Band gap and lattice parameter a in crystals with the antifluorite structure

The table below lists the band gap and lattice parameter a of 11 crystals with the antifluorite structure, all calculated with vdW-DF-C09 in SIESTA 5.4.2.

```
crystal	band gap (eV)	a (Å)
Ti2Ni	0.000	5.77
Li2Se	3.214	6.00
Ga2Au	0.000	6.16
Mg2Si	0.278	6.37
Cd2Si	0.000	6.40
Li2Te	2.888	6.52
Na2S	2.522	6.54
Li2Sn	0.000	6.55
Mg2Sn	0.000	6.76
K2S	2.416	7.33
K2Se	2.205	7.59
```

Among these crystals, no consistent link between the band gap and the lattice parameter a stands out. Of all the crystals in the table, K2Se has the largest lattice parameter a, at 7.59 Å, and Ti2Ni has the smallest, at 5.77 Å.